I've put the lattice parameter b, formation energy and density of 6 crystals of space group P2/m that contain mercury into the table below. The figures come from PET-OMat-S calculations run in UPET. Just to be clear, the mean atomic masses are not computed results but are simply derived from the formulae.

```json
[
  {"crystal": "Mg5Hg", "b (Å)": 3.2828, "formation energy (eV/atom)": -0.0739, "mean atomic mass (u)": 54, "density (g/cm³)": 4.01},
  {"crystal": "ZnGaHgP2", "b (Å)": 3.5297, "formation energy (eV/atom)": 0.1127, "mean atomic mass (u)": 80, "density (g/cm³)": 6.78},
  {"crystal": "ZnGaHgSb2", "b (Å)": 4.2453, "formation energy (eV/atom)": 0.1481, "mean atomic mass (u)": 116, "density (g/cm³)": 7.04},
  {"crystal": "ZnGaHgBi2", "b (Å)": 4.3058, "formation energy (eV/atom)": 0.1790, "mean atomic mass (u)": 151, "density (g/cm³)": 8.52},
  {"crystal": "Ni4Hg3Sn3", "b (Å)": 4.4274, "formation energy (eV/atom)": -0.0038, "mean atomic mass (u)": 119, "density (g/cm³)": 10.82},
  {"crystal": "ZnHgPb6Te8", "b (Å)": 4.6697, "formation energy (eV/atom)": -0.3280, "mean atomic mass (u)": 158, "density (g/cm³)": 7.57}
]
```

On the whole, crystals with a higher mean atomic mass also have a larger lattice parameter b, though not without exceptions. Take ZnGaHgBi2 and Ni4Hg3Sn3, which do not fit: the mean atomic mass of ZnGaHgBi2 is higher (151 u, against 119 u for Ni4Hg3Sn3), whilst its lattice parameter b is smaller (4.3058 Å, against 4.4274 Å). Of all the crystals here, ZnHgPb6Te8 has the largest lattice parameter b (4.6697 Å) and Mg5Hg the smallest (3.2828 Å).